### Calculated values of elastic constant C33, bulk modulus and elastic constant C13 across crystals that contain cobalt

Using PET-OMat-S as implemented in UPET, we computed the elastic constant C33, bulk modulus and elastic constant C13 of 8 crystals that contain cobalt. The table below summarizes these values.

| crystal | structure | C33 (GPa) | bulk modulus (GPa) | C13 (GPa) |
|---|---|---|---|---|
| CoWGe | P-62m | 323.87 | 227 | 186.4 |
| Co2AgIr | P3m1 | 272.01 | 177 | 98.1 |
| TiNbAl2Co4 | P-4m2 | 249.08 | 176 | 128.2 |
| CoNi2RuSi8 | R-3m | 224.36 | 151 | 125.2 |
| NbAl10Co | R-3 | 199.66 | 101 | 70.6 |
| CoNiSiSn | P4mm | 149.79 | 134 | 112.0 |
| Li2FeCoP2 | P-4m2 | 115.59 | 82 | 40.7 |
| In2Co3Te2 | R-3m | 105.67 | 71 | 44.6 |

The bulk modulus ranges from 71 GPa for In2Co3Te2 up to 227 GPa for CoWGe. As a rule, though not without exceptions, a higher elastic constant C33 goes along with a higher bulk modulus in this set. Compare NbAl10Co with CoNiSiSn. The elastic constant C33 is higher for NbAl10Co (199.66 GPa against 149.79 GPa), but the bulk modulus of NbAl10Co is lower (101 GPa against 134 GPa).